# Calculated band gaps of crystals that contain silicon

For this report, the band gaps of 9 crystals that contain silicon were calculated with revPBE using ABINIT, and the results are collected in the following table. All calculations were done on structures that had previously been relaxed with PBEsol. The mean atomic mass in the table is not a result of the calculations, since it follows directly from the chemical formula. It is known that revPBE tends to give band gaps that are smaller than those measured.

| crystal | mean atomic mass (u) | band gap (eV) |
|---|---|---|
| PtSi (I-4m2) | 112 | 0.000 |
| Hf3Nb2SiN6 (P-3m1) | 69 | 0.000 |
| PdSi (Pnma) | 67 | 0.000 |
| Zr2SiGeO8 (Pm) | 34 | 2.450 |
| ZrSiO4 (Cmmm) | 31 | 1.513 |
| K2SiO3 (Cmc2_1) | 26 | 4.239 |
| Si2C (P3m1) | 23 | 0.000 |
| Na2SiO3 (Cmc2_1) | 20 | 4.265 |
| Li2SiO3 (Cmc2_1) | 15 | 5.475 |

When only one element is changed down a group, as in Li2SiO3 5.475 eV, Na2SiO3 4.265 eV, K2SiO3 4.239 eV, the band gap goes down at every step. The band gap and the mean atomic mass appear to be inversely linked, since a larger band gap generally comes with a lower mean atomic mass in this set. Not all crystals fit this pattern, as the case of Zr2SiGeO8 and Si2C shows: the band gap of Zr2SiGeO8 is larger (2.450 eV against 0.000 eV), while its mean atomic mass is higher (34 u against 23 u). If the table is split into the 5 crystals that contain oxygen and the others, the mean band gap is 3.588 eV for the first group and 0.000 eV for the second.